## Crystals of space group I-4 and their minimum direct gap and volume per atom

Below are 9 crystals of space group I-4. Their minimum direct gap and volume per atom were calculated with PBE+D3. The program was SIESTA 5.4.2. The mean atomic mass was not calculated. It is taken from the formula.

| crystal | minimum direct gap (eV) | mean atomic mass (u) | volume per atom (Å³) |
|---|---|---|---|
| LiH2N | 3.5 | 5.74 | 7.66 |
| Ga2CdS4 | 2.3 | 54.30 | 22.71 |
| AlGa4N5 | 2.2 | 37.59 | 11.46 |
| AlGa4P5 | 2.1 | 46.07 | 20.80 |
| Ga5AsP4 | 1.4 | 54.74 | 21.45 |
| Ga2CdSe4 | 1.4 | 81.11 | 26.12 |
| Ga2CdTe4 | 1.1 | 108.89 | 32.52 |
| AlGa4As5 | 0.7 | 68.05 | 23.60 |
| AlGa4Sb5 | 0.2 | 91.47 | 29.80 |

LiH2N has the largest minimum direct gap, with 3.5 eV. AlGa4Sb5 has the smallest, with 0.2 eV. Crystals with a larger minimum direct gap mostly have a lower mean atomic mass. Compare Ga2CdS4 with AlGa4N5. Ga2CdS4 has a minimum direct gap of 2.3 eV, AlGa4N5 one of 2.2 eV. Still, Ga2CdS4 has a higher mean atomic mass, with 54.30 u against 37.59 u.